Crystals with the hcp structure: lattice parameter a, maximum zone-centre phonon frequency without LO shift and minimum optical phonon frequency

This table holds calculated lattice parameter a, maximum zone-centre phonon frequency without LO shift and minimum optical phonon frequency for 13 crystals with the hcp structure. The method is PBE, and the program is Quantum ESPRESSO 7.5.

| crystal | a (Å) | max. phonon at Γ, no LO shift (cm⁻¹) | min. optical phonon at Γ (cm⁻¹) |
|---|---|---|---|
| In | 3.36 | 98 | 27 |
| Sc | 3.32 | 228 | 133 |
| Mg | 3.21 | 246 | 124 |
| Au | 2.92 | 131 | 36 |
| Ta | 2.90 | 185 | -67 |
| Al | 2.86 | 295 | 133 |
| Re | 2.77 | 112 | 86 |
| Ir | 2.75 | 194 | 120 |
| Rh | 2.73 | 239 | 150 |
| Ru | 2.72 | 252 | 188 |
| Co | 2.49 | 234 | 151 |
| Fe | 2.46 | 326 | 238 |
| Be | 2.26 | 691 | 467 |

As lattice parameter a rises, minimum optical phonon frequency mostly falls. Compare Sc with Re. With 3.32 Å, Sc has the larger lattice parameter a (against 2.77 Å), yet its minimum optical phonon frequency of 133 cm⁻¹ is higher than the 86 cm⁻¹ of Re. The lattice parameter a is largest for In, at 3.36 Å, and smallest for Be, at 2.26 Å. The table gives imaginary frequencies with a minus sign. Their presence means that the structure is not stable in this form.